### Cadmium-doped crystals: substitution energy and maximum gap near the Fermi level

This entry collects substitution energy and maximum gap near the Fermi level of 9 cadmium-doped crystals. We calculated everything with PBEsol, using Quantum ESPRESSO.

```
crystal,crystal structure,defect,substitution energy (eV),max. gap near the Fermi level (eV)
KInTe2,I4/mcm,"Cd-doped, cell of 32 atoms",0.9,0.98
Al2AsP,R3m,"Cd-doped, cell of 28 atoms",1.8,1.11
ScAlGaN3,I4mm,"Cd-doped, cell of 30 atoms",2.9,0.81
Al3AsP2,Imm2,"Cd-doped, cell of 30 atoms",1.8,1.18
GaInCu2O4,P-3m1,"Cd-doped, cell of 32 atoms",1.9,0.63
TaBO4,I4_1/amd,"Cd-doped, cell of 36 atoms",9.3,2.98
ScInN2,P4/mmm,"Cd-doped, cell of 32 atoms",1.5,0.29
Mg2VBr6,P-31m,"Cd-doped, cell of 27 atoms",2.0,0.85
Al2GaInP4,R3m,"Cd-doped, cell of 32 atoms",1.7,1.09
```

The substitution energy runs from 0.9 eV for Cd-doped KInTe2 up to 9.3 eV for Cd-doped TaBO4. There is no obvious pattern linking maximum gap near the Fermi level to substitution energy among these crystals.

The defect energies listed are for neutral defects, with the pure elements as the source and sink of atoms.